# Films that contain scandium: electron affinity, band gap and ionisation energy

Listed: electron affinity, band gap and ionisation energy of 14 films that contain scandium. All values were calculated with PBEsol in SIESTA 5.4.2. The calculations used structures previously relaxed with r2SCAN.

<table>
<tr><th>crystal</th><th>crystal structure</th><th>film</th><th>electron affinity (eV)</th><th>band gap (eV)</th><th>ionisation energy (eV)</th></tr>
<tr><td>Sc2O3(0001)</td><td>R-3c</td><td>7.2 Å</td><td>3.59</td><td>4.8</td><td>8.361</td></tr>
<tr><td>MgScGaO4(11-20)</td><td>R3m</td><td>6.6 Å</td><td>2.43</td><td>3.3</td><td>5.727</td></tr>
<tr><td>ScAlN2(010)</td><td>Cm</td><td>15.2 Å</td><td>1.60</td><td>2.7</td><td>4.273</td></tr>
<tr><td>ScAl2GaO6(10-10)</td><td>P-3m1</td><td>5.4 Å</td><td>4.13</td><td>2.3</td><td>6.427</td></tr>
<tr><td>ScInO3(11-20)</td><td>P3m1</td><td>8.4 Å</td><td>3.71</td><td>2.1</td><td>5.814</td></tr>
<tr><td>ScGaN2(11-20)</td><td>P3m1</td><td>6.7 Å</td><td>2.20</td><td>2.1</td><td>4.269</td></tr>
<tr><td>ScInN2(010)</td><td>Pmc2_1</td><td>12.2 Å</td><td>3.94</td><td>1.2</td><td>5.158</td></tr>
<tr><td>YSc2AlInN5(010)</td><td>Imm2</td><td>4.6 Å</td><td>2.63</td><td>1.1</td><td>3.692</td></tr>
<tr><td>Sc3Al2N5(100)</td><td>C2/m</td><td>8.8 Å</td><td>2.87</td><td>0.9</td><td>3.769</td></tr>
<tr><td>Sc2GeTe4(100)</td><td>I-4m2</td><td>5.8 Å</td><td>4.17</td><td>0.8</td><td>4.924</td></tr>
<tr><td>Sc2AlN3(001)</td><td>I4/mmm</td><td>6.5 Å</td><td>2.15</td><td>0.6</td><td>2.799</td></tr>
<tr><td>Sc2AlIn3N6(010)</td><td>C2/m</td><td>9.6 Å</td><td>3.36</td><td>0.4</td><td>3.800</td></tr>
<tr><td>YSc4N5(100)</td><td>C2/m</td><td>13.9 Å</td><td>3.34</td><td>0.3</td><td>3.604</td></tr>
<tr><td>YSc5N6(010)</td><td>Cmmm</td><td>6.8 Å</td><td>3.40</td><td>0.2</td><td>3.582</td></tr>
</table>

Of all entries, the band gap is largest for Sc2O3(0001), at 4.8 eV, and smallest for YSc5N6(010), at 0.2 eV. The band gap and the ionisation energy tend to increase together. Against the tendency, the ionisation energy of ScAlN2(010) is lower than that of ScInO3(11-20) (4.273 eV against 5.814 eV), although ScAlN2(010) has the larger band gap (2.7 eV against 2.1 eV).